I ran PBE calculations in GPAW 26.7.0 with local orbitals for 10 crystals that contain zinc, and the table gives their band gaps. Mean atomic masses are taken from the formulas and are not calculated results.

```
crystal,structure,band gap (eV),mean atomic mass (u)
ZnCdSeS,I2_12_12_1,1.034,72.21
ZnBe3Se2S2,I4/mmm,0.000,39.31
Mn3Zn2Al,P4/mmm,0.000,53.76
CdZnS2,P3m1,1.298,60.48
Zn5PbTe5Se,P3m1,0.260,104.26
Zn3Ge3P4F4,Imm2,0.000,43.85
MgZnO2,Pmc2_1,1.986,30.42
Zn2Hg2TeS3,P3m1,0.000,94.47
ZnSn2Se3,P-3m1,0.000,89.95
Zn3CdS4,P3m1,1.486,54.60
```

Across the table, the band gap and the mean atomic mass vary without a clear pattern between them. I split the table into the 3 crystals that contain cadmium and the others. The mean band gap is 1.273 eV in the first group and 0.321 eV in the second.